Formation energy and volume per atom of crystals of space group P6_3/mmc

The formation energy and volume per atom given here for 16 crystals of space group P6_3/mmc were obtained by calculation, using PBE as implemented in VASP. The mean atomic mass in the table is not a result of the calculations. It follows directly from the chemical formula.

| crystal | formation energy (eV/atom) | volume per atom (Å³) | mean atomic mass (u) |
|---|---|---|---|
| Nb2Co3Si | −0.46 | 12.9 | 65 |
| Lu3Ni7B2 | −0.56 | 12.8 | 80 |
| SmNiP | −1.20 | 17.8 | 80 |
| AlW4C3 | 0.14 | 12.3 | 100 |
| SmCrSn3 | −0.17 | 24.0 | 112 |
| Er2Co3Tc | −0.20 | 15.6 | 101 |
| Hf2Zn3Ni | −0.27 | 16.2 | 102 |
| Mn2Cu3Sb4 | 0.01 | 18.5 | 88 |
| CsLiTe2 | −0.68 | 41.8 | 99 |
| TmMg2Mn9 | 0.13 | 14.3 | 59 |
| Ho6Hf3Fe4P | −0.12 | 20.8 | 127 |
| ErNiP | −1.23 | 16.5 | 86 |
| Zr9V4Ni | −0.04 | 19.5 | 77 |
| Dy9Cr4P | 0.01 | 24.0 | 122 |
| V2Ni3Sb4 | −0.15 | 17.7 | 85 |
| ZrHfNi3Pt3 | −0.79 | 14.9 | 129 |

The formation energy ranges from −1.23 eV/atom for ErNiP to 0.14 eV/atom for AlW4C3. In this table, the volume per atom and the formation energy show no clear relation to each other. The mean formation energy is −0.61 eV/atom for the 7 crystals that contain nickel and −0.15 eV/atom for all the others. The volume per atom hardly separates SmNiP (17.8 Å³) from V2Ni3Sb4 (17.7 Å³), whereas the formation energy does: −1.20 eV/atom for SmNiP and −0.15 eV/atom for V2Ni3Sb4.